For 9 crystals of four elements, we calculated the density, formation energy and volume per atom with PBEsol in VASP 6.6.1, and the results are listed in the table. One column is not a result of the calculations at all: the mean atomic mass is given by the formula.

| crystal | structure | density (g/cm³) | formation energy (eV/atom) | volume per atom (Å³) | mean atomic mass (u) |
|---|---|---|---|---|---|
| Mg2ZnCdO4 | Pm | 4.68 | -1.96 | 12.9 | 36.30 |
| Sr4H4Br3Cl | I4mm | 4.27 | -1.54 | 20.4 | 52.47 |
| Al3Ga5As4P4 | R3m | 4.12 | -0.41 | 21.5 | 53.32 |
| AlSbAsP | Cm | 4.41 | -0.06 | 24.0 | 63.66 |
| Zn3Cd3Se5S | P3m1 | 5.39 | -0.59 | 24.7 | 80.02 |
| FeCo2NiPd4 | Pm | 10.65 | 0.04 | 12.8 | 82.26 |
| Zr2InCoNi | Cmmm | 8.32 | -0.49 | 16.6 | 82.98 |
| Hf5TiC2N4 | P-3m1 | 12.52 | -1.66 | 11.3 | 85.03 |
| Pr3BePTe4 | P-43m | 5.58 | -0.82 | 32.2 | 108.12 |

- The density runs from 4.12 g/cm³ for Al3Ga5As4P4 up to 12.52 g/cm³ for Hf5TiC2N4.
- On the whole, mean atomic mass and density move in the same direction here. Crystals with a higher mean atomic mass mostly show a higher density.
- A counterexample is Al3Ga5As4P4, which has a higher mean atomic mass than Mg2ZnCdO4 (53.32 u against 36.30 u) and still a density that is lower (4.12 g/cm³ against 4.68 g/cm³).
- Why is Al3Ga5As4P4 less dense than Mg2ZnCdO4 when its atoms are heavier? Its atoms occupy more space (21.5 Å³ against 12.9 Å³ per atom). With density given by mean atomic mass over volume per atom, this difference in volume decides the comparison.
- If we split the table, the 3 crystals that contain phosphorus average 4.70 g/cm³ in density, and the rest average 7.64 g/cm³.